Using GPAW and the LDA method, we computed the band gaps for 13 crystals that contain tin, and the table gathers them in one place. Before these calculations, each structure was relaxed with another method, PBEsol. Unlike the other columns, the mean atomic mass requires no calculation of the crystal. The formula alone fixes it.

| crystal | structure | mean atomic mass (u) | band gap (eV) |
|---|---|---|---|
| SiGe3Sn3C | P3m1 | 77 | 0.0 |
| GeSn | P3m1 | 96 | 0.0 |
| NiAuPdSn | P3m1 | 120 | 0.0 |
| Ag5Pd4Sn3 | P3m1 | 110 | 0.0 |
| Cu5AgSn2 | Pm | 83 | 0.0 |
| GeSnSe4 | P-42_1m | 85 | 0.0 |
| BaGaSnH | P3m1 | 82 | 0.2 |
| Si2SnPbO8 | Pm | 43 | 0.8 |
| ZnCd2Sn3O6 | Cm | 62 | 1.0 |
| RbLaSn2O6 | I-42m | 56 | 1.5 |
| MgSnO2 | P2_1/m | 44 | 1.7 |
| TiSnPb2O6 | Pmm2 | 68 | 2.1 |
| Si3SnO8 | C2 | 28 | 3.4 |

- As a rule of thumb, the band gap runs against the mean atomic mass here. A crystal whose mean atomic mass is higher mostly has a band gap that is smaller.
- One exception is TiSnPb2O6. Its mean atomic mass of 68 u is higher than the 43 u of Si2SnPbO8, but its band gap, at 2.1 eV, is larger than that of Si2SnPbO8, at 0.8 eV.
- If we separate the 6 crystals that contain oxygen from the rest, the mean band gap comes to 1.8 eV for that group and 0.0 eV for the others.